Density and mean nearest-neighbour distance of crystals of space group Immm

For 9 crystals of space group Immm, the density and mean nearest-neighbour distance were obtained from MACE-MPA-0 calculations carried out with MACE, and the results are collected in the following table. Mean atomic masses are fixed by the chemical formula and therefore require no calculation.

```
crystal	density (g/cm³)	mean atomic mass (u)	mean nearest-neighbour distance (Å)
Hf2NbN3	11.84	81.98	2.2322
Hf2CrN3	11.58	75.17	2.1648
ZrIn2N3	7.59	60.48	2.3226
MgZn2O3	5.62	33.84	2.1426
HfTi3O8	5.57	37.51	1.9747
CoNi4Si10	4.77	38.30	2.3300
SrCa2Te3	4.41	91.76	3.2135
Mg3Ag	3.68	45.20	2.8588
RbLi2I3	3.61	80.01	3.0028
```

Among the crystals in the table, SrCa2Te3 has the largest mean nearest-neighbour distance, at 3.2135 Å, while HfTi3O8 has the smallest, at 1.9747 Å. A larger mean nearest-neighbour distance is usually accompanied by a lower density in this table. An exception is Hf2NbN3 compared with HfTi3O8. Its mean nearest-neighbour distance is larger: 2.2322 Å versus 1.9747 Å. Its density is higher: 11.84 g/cm³ versus 5.57 g/cm³. With mean nearest-neighbour distances of 2.1648 Å and 2.1426 Å, Hf2CrN3 and MgZn2O3 are almost alike in this respect, whereas their densities, 11.58 g/cm³ and 5.62 g/cm³, are clearly apart.